For 6 crystals of three elements, the effective hole mass, band gap and effective electron mass were calculated with AM05 in VASP 6.6.1 and are given in the table. All calculations use structures relaxed earlier with HSE06.

\begin{tabular}{lrrrr}
\hline
crystal & structure & hole mass (mₑ) & band gap (eV) & electron mass (mₑ) \\
\hline
InAsF6 & R-3 & 3.28 & 4.0 & 0.803 \\
InPF6 & R-3 & 2.96 & 5.0 & 0.771 \\
YTaO4 & P2/c & 1.92 & 4.1 & 1.685 \\
CsBaBr3 & Pnma & 1.70 & 4.4 & 0.361 \\
LuAlO3 & cubic perovskite & 0.72 & 3.0 & 0.436 \\
CuBSe2 & I-42d & 0.37 & 1.4 & 0.422 \\
\hline
\end{tabular}

The largest effective hole mass in the table belongs to InAsF6 (3.28 mₑ), the smallest to CuBSe2 (0.37 mₑ). Effective electron mass and effective hole mass tend to rise together in this table. YTaO4 goes against this: its effective electron mass is larger than that of InAsF6 (1.685 mₑ against 0.803 mₑ), yet its effective hole mass is smaller (1.92 mₑ against 3.28 mₑ).